The densities of states near the Fermi level of crystals of three elements

Calculations with PBE in FLEUR supplied the densities of states near the Fermi level for the 17 crystals of three elements listed here. Before these calculations, the structures were relaxed with a different method, LDA. The column for mean atomic mass stands apart from the others, since it is obtained from the formula alone.

| crystal | DOS within 0.2 eV of the Fermi level (states/eV per atom) | mean atomic mass (u) |
|---|---|---|
| PrClO (P4/nmm) | 3.84 | 64 |
| LaSc3B (Pm-3m) | 1.40 | 57 |
| La2ScNb (Pmm2) | 1.32 | 104 |
| LaSc3C (Pm-3m) | 1.28 | 57 |
| Mn3FeSi4 (R3) | 1.01 | 42 |
| NbAl6Co (C2/m) | 0.42 | 39 |
| Hg3TeS2 (I4/mmm) | 0.39 | 132 |
| Co3NiSi4 (R3) | 0.38 | 43 |
| CdPtPb (Imma) | 0.37 | 172 |
| TaGeC2 (P6_3mc) | 0.30 | 69 |
| Al3RhN (Pm-3m) | 0.27 | 40 |
| Cu3Ag3Sn2 (Pmm2) | 0.26 | 94 |
| MgZnCu (Imma) | 0.23 | 51 |
| Zn3TeC (Pmmm) | 0.21 | 67 |
| CoNi2Si6 (Immm) | 0.13 | 38 |
| Ga5InP4 (R3m) | 0.06 | 59 |
| Ga3InN4 (Pm-3m) | 0.06 | 48 |

No consistent connection between mean atomic mass and density of states near the Fermi level can be read from these values.